### Calculated transverse speed of sound, elastic constant C44 and elastic constant C12 of crystals of space group Pm-3m

What follows is a table of transverse speed of sound, elastic constant C44 and elastic constant C12 for 16 crystals of space group Pm-3m, computed with Quantum ESPRESSO 7.5 at the PBEsol level.

```
crystal   transverse speed of sound (km/s)  C44 (GPa)  C12 (GPa)
Sc3AlC                                5.22       83.4         42
HfTi3N4                               4.91      151.6        115
Ca3SiO                                4.48       53.6         29
Mg3CdO4                               4.27       98.4        102
GaIn3N4                               3.61      132.2        134
Sc3PbB                                3.46       62.1         28
MgNi3C                                3.13       41.0        114
ZnNi3C                                2.88       41.4        132
InNi3N                                2.84       63.0        150
K3SF                                  2.65       11.0          9
La3InN                                2.55       41.0         37
La3AlP                                2.46       15.3          9
Ti3InN                                2.33       49.9        155
Ba3GeSe4                              2.08       13.3         14
GaCd3N                                1.33       12.7         65
Ta3AlC                                1.12       11.5        204
```

Across the table, crystals with a higher elastic constant C44 tend to have a higher transverse speed of sound as well, although the trend is not strict. Set against K3SF, Ti3InN breaks the pattern: with 49.9 GPa its elastic constant C44 is higher than the 11.0 GPa of K3SF, but with 2.33 km/s its transverse speed of sound is lower than the 2.65 km/s of K3SF. The crystals GaIn3N4 and Sc3AlC likewise depart from the tendency. Although GaIn3N4 has the higher elastic constant C44 of the two, 132.2 GPa against 83.4 GPa for Sc3AlC, it shows the lower transverse speed of sound, 3.61 km/s against 5.22 km/s. Of all entries, Sc3AlC has the highest transverse speed of sound, at 5.22 km/s, while Ta3AlC has the lowest transverse speed of sound, at 1.12 km/s.